Density of states near the Fermi level and Fermi velocity across crystals that contain germanium

We calculate the density of states near the Fermi level and Fermi velocity of 8 crystals that contain germanium with r2SCAN+rVV10, running VASP 6.6.1, and collect the results in this table. Before these calculations, we relax all crystal structures with r2SCAN. Unlike the other columns, the mean atomic mass follows from the formula rather than from the calculations.

```
crystal      structure  DOS within 0.2 eV of the Fermi level (states/eV per atom)  mean atomic mass (u)  mean Fermi velocity (×10⁵ m/s)
Li2CdGe        Heusler                                                       0.32                 49.73                             8.6
Cu2Ge     antifluorite                                                       0.37                 66.57                            10.8
LiPd2Ge        Heusler                                                       0.42                 73.10                             7.6
MoGe2           I4/mmm                                                       0.15                 80.40                             4.2
NiIrSiGe          Pmm2                                                       0.28                 87.91                             5.7
WGe2            I4/mmm                                                       0.20                109.70                             4.7
Ta2SiGe           Immm                                                       0.44                115.65                             7.2
GePb2C             R3m                                                       0.22                124.76                             5.8
```

In most cases, a crystal whose density of states near the Fermi level is higher also has a higher Fermi velocity. Ta2SiGe breaks the pattern relative to Li2CdGe. Its density of states near the Fermi level is higher (0.44 states/eV per atom against 0.32 states/eV per atom), while its Fermi velocity is lower (7.2 ×10⁵ m/s against 8.6 ×10⁵ m/s). MoGe2 shows the lowest Fermi velocity (4.2 ×10⁵ m/s), while Cu2Ge shows the highest (10.8 ×10⁵ m/s).